Let us work through a set of 14 crystals of space group P3m1 that contain selenium. Their band gap, effective hole mass and effective electron mass were calculated with VASP at the mBJ level and are listed below. All crystal structures were first relaxed with PBEsol, and the calculations were then done on those structures. The mean atomic mass listed here follows from the formula and does not depend on the calculations. Whether every crystal here can actually be made is not something these calculations show. Some of them are known only on paper.

| crystal | band gap (eV) | mean atomic mass (u) | hole mass (mₑ) | electron mass (mₑ) |
|---|---|---|---|---|
| Zn2HgTeSe2 | 1.121 | 102.82 | 0.28 | 0.1 |
| Mg4TeSeS2 | 2.672 | 45.99 | 0.59 | 0.3 |
| ZnHgSe2 | 1.016 | 105.98 | 0.32 | 0.1 |
| CdPbSeS | 1.935 | 107.66 | 0.79 | 0.5 |
| Zn3TeSeS | 1.687 | 72.46 | 0.37 | 0.2 |
| ZnPbTeSe | 1.141 | 119.79 | 0.45 | 0.5 |
| MgCdSe2 | 2.651 | 73.66 | 0.56 | 0.2 |
| Mg2Zn3CdSe6 | 2.508 | 69.25 | 0.63 | 0.2 |
| Cd6Te5Se | 1.570 | 115.95 | 0.38 | 0.2 |
| Zn2CdTeSe2 | 1.890 | 88.12 | 0.36 | 0.2 |
| ZnBeTeSe | 2.561 | 70.24 | 0.43 | 0.2 |
| Cd3TeSeS | 1.195 | 95.98 | 0.40 | 0.2 |
| MgHgSe2 | 1.193 | 95.71 | 0.33 | 0.1 |
| Cd4Te2SeS | 1.391 | 101.98 | 0.41 | 0.2 |

If we sort by band gap, Mg4TeSeS2 comes out on top with 2.672 eV and ZnHgSe2 ends up last with 1.016 eV. As a rule, band gap and effective hole mass move together in this table. A larger band gap tends to come with a larger effective hole mass, though not in every case. An exception appears with Zn2CdTeSe2 and ZnPbTeSe. Although Zn2CdTeSe2 has the larger band gap (1.890 eV against 1.141 eV), its effective hole mass of 0.36 mₑ is smaller than the 0.45 mₑ of ZnPbTeSe. Among the crystals, 3 contain mercury. Their band gap averages 1.110 eV, and that of the other crystals averages 1.927 eV.